This table covers 11 films that contain aluminium. Its columns show the surface energy, band gap and mean nearest-neighbour distance. Each value is the result of a calculation with r2SCAN, done in VASP 6.6.1.

| crystal | crystal structure | film | surface energy (J/m²) | band gap (eV) | mean nearest-neighbour distance (Å) |
|---|---|---|---|---|---|
| Sc4AlN5(010) | Immm | 6.7 Å | 1.288 | 0.86 | 2.1597 |
| AlBSb2(11-20) | R3m | 8.0 Å | 0.534 | 0.58 | 2.3699 |
| Al2CO(11-20) | P-6m2 | 8.6 Å | 1.390 | 2.73 | 1.9265 |
| AlNi(100) | C2/m | 21.4 Å | 2.128 | 0.00 | 2.4300 |
| ScAlN2(11-20) | P3m1 | 10.0 Å | 1.509 | 2.59 | 1.9036 |
| AlIn2SbAs2(100) | Imm2 | 4.4 Å | 0.476 | 1.65 | 2.5397 |
| Al2GaInN4(010) | Cm | 6.5 Å | 1.891 | 1.95 | 1.8717 |
| Al2GaSbAs2(100) | I-4m2 | 6.3 Å | 0.753 | 0.25 | 2.4911 |
| Al5Mo(10-10) | P6_322 | 12.7 Å | 2.068 | 0.00 | 2.6800 |
| TiAl(100) | P4/nmm | 5.6 Å | 1.632 | 0.00 | 2.6968 |
| Al2GaN3(11-20) | P-3m1 | 8.7 Å | 2.911 | 0.87 | 1.9469 |

The surface energy and the band gap show no clear link in this table. The surface energy ranges from 0.476 J/m² for AlIn2SbAs2(100) up to 2.911 J/m² for Al2GaN3(11-20). 3 crystals in the table contain antimony. Their mean surface energy is 0.588 J/m². For the rest, it is 1.852 J/m².